# Crystals of space group I4/mmm: calculated maximum zone-centre phonon frequencies without LO shift

For 10 crystals of space group I4/mmm, the maximum zone-centre phonon frequencies without LO shift were calculated in UPET at the PET-OMAD-S level and are listed below. The column for mean atomic mass follows from each formula and is not an output of the calculations.

```json
[
  {"crystal": "Mg2Sb", "mean atomic mass (u)": 56.79, "max. phonon at Γ, no LO shift (cm⁻¹)": 263},
  {"crystal": "CaN2", "mean atomic mass (u)": 22.70, "max. phonon at Γ, no LO shift (cm⁻¹)": 1563},
  {"crystal": "Ca4P2O", "mean atomic mass (u)": 34.04, "max. phonon at Γ, no LO shift (cm⁻¹)": 461},
  {"crystal": "Ca4Sb2O", "mean atomic mass (u)": 59.98, "max. phonon at Γ, no LO shift (cm⁻¹)": 346},
  {"crystal": "RbO2", "mean atomic mass (u)": 39.16, "max. phonon at Γ, no LO shift (cm⁻¹)": 1187},
  {"crystal": "Y2Sc3N5", "mean atomic mass (u)": 38.27, "max. phonon at Γ, no LO shift (cm⁻¹)": 654},
  {"crystal": "TiGe3", "mean atomic mass (u)": 66.44, "max. phonon at Γ, no LO shift (cm⁻¹)": 223},
  {"crystal": "Zr2Cu", "mean atomic mass (u)": 82.00, "max. phonon at Γ, no LO shift (cm⁻¹)": 200},
  {"crystal": "Ca4As2O", "mean atomic mass (u)": 46.59, "max. phonon at Γ, no LO shift (cm⁻¹)": 428},
  {"crystal": "Ba3La2S6", "mean atomic mass (u)": 80.20, "max. phonon at Γ, no LO shift (cm⁻¹)": 326}
]
```

Of all entries, CaN2 has the highest maximum zone-centre phonon frequency without LO shift at 1563 cm⁻¹, while Zr2Cu has the lowest at 200 cm⁻¹. Where maximum zone-centre phonon frequency without LO shift is higher, mean atomic mass is usually lower. Against the tendency, RbO2 shows a higher maximum zone-centre phonon frequency without LO shift than Ca4P2O (1187 cm⁻¹ vs. 461 cm⁻¹), while its mean atomic mass is higher (39.16 u vs. 34.04 u).